Table of net spin moment per atom and density of states near the Fermi level: crystals of three elements

The net spin moment per atom and density of states near the Fermi level of 6 crystals of three elements were computed in Quantum ESPRESSO 7.5 at the PBEsol level and are listed here.

| crystal | net moment per atom (μB) | DOS within 0.2 eV of the Fermi level (states/eV per atom) |
|---|---|---|
| TiNbO4 (I-4m2) | 0.091 | 0.6 |
| Mg2MnB6 (C2/m) | 0.263 | 0.3 |
| ZrFeF6 (Fm-3m) | 0.500 | 0.8 |
| Co2NiPt (P4mm) | 1.152 | 1.1 |
| Fe2Co3Pt3 (P4mm) | 1.458 | 0.8 |
| Mn2Fe2Ni (I4mm) | 1.589 | 1.5 |

Of all entries, Mn2Fe2Ni reaches the highest density of states near the Fermi level (1.5 states/eV per atom) and Mg2MnB6 the lowest (0.3 states/eV per atom). Where the density of states near the Fermi level is higher, the net spin moment per atom is usually larger too. The tendency fails for TiNbO4 and Mg2MnB6. Although TiNbO4 has the higher density of states near the Fermi level, 0.6 states/eV per atom against 0.3 states/eV per atom, its net spin moment per atom of 0.091 μB is smaller than the 0.263 μB of Mg2MnB6.